Formation energy, density and volume per atom in crystals of four elements, computed values

Here you find calculated formation energy, density and volume per atom for 12 crystals of four elements. The method is rev-vdW-DF2, and the program is VASP. The mean atomic mass is not a calculated result. It follows from the formula.

\begin{tabular}{lrrrrr}
\hline
crystal & structure & formation energy (eV/atom) & density (g/cm³) & volume per atom (Å³) & mean atomic mass (u) \\
\hline
ZrTi2SnS8 & P2 & -1.2317 & 3.72 & 20.9 & 47 \\
Ta2WSe4S2 & P3m1 & -0.8049 & 8.04 & 21.3 & 103 \\
SnPbCS & R3m & 0.4666 & 6.32 & 24.3 & 92 \\
NbReW2Se8 & Pmm2 & -0.6150 & 8.53 & 20.7 & 107 \\
Ta2Mo2Te7Se & P3m1 & -0.3369 & 8.27 & 25.5 & 127 \\
InAgBrCl & Amm2 & -0.6706 & 5.05 & 27.8 & 85 \\
CuGeSb2S5 & P3m1 & -0.3044 & 4.82 & 20.7 & 60 \\
BaGeI2F2 & R-3m & -1.7343 & 4.94 & 28.1 & 84 \\
ZnCdPbO3 & P4mm & -1.0383 & 7.31 & 16.4 & 72 \\
VW3Te4Se4 & P3m1 & -0.3291 & 8.65 & 22.9 & 119 \\
GaInTeSe & Cm & -0.3458 & 5.86 & 27.7 & 98 \\
SnBi2Sb2Te7 & P3m1 & -0.2006 & 6.93 & 33.4 & 139 \\
\hline
\end{tabular}

Of all crystals in the table, VW3Te4Se4 has the highest density (8.65 g/cm³). ZrTi2SnS8 has the lowest density (3.72 g/cm³). Compare the mean atomic mass and density columns. Mostly, where the mean atomic mass is higher, the density is higher too. Take GaInTeSe and ZnCdPbO3. The mean atomic mass of GaInTeSe is higher (98 u vs. 72 u), but its density is lower (5.86 g/cm³ vs. 7.31 g/cm³). This goes against the trend. Density is the mean atomic mass over the volume per atom. For GaInTeSe the volume per atom is 27.7 Å³. For ZnCdPbO3 it is 16.4 Å³. The extra room makes GaInTeSe less dense, although its atoms are heavier.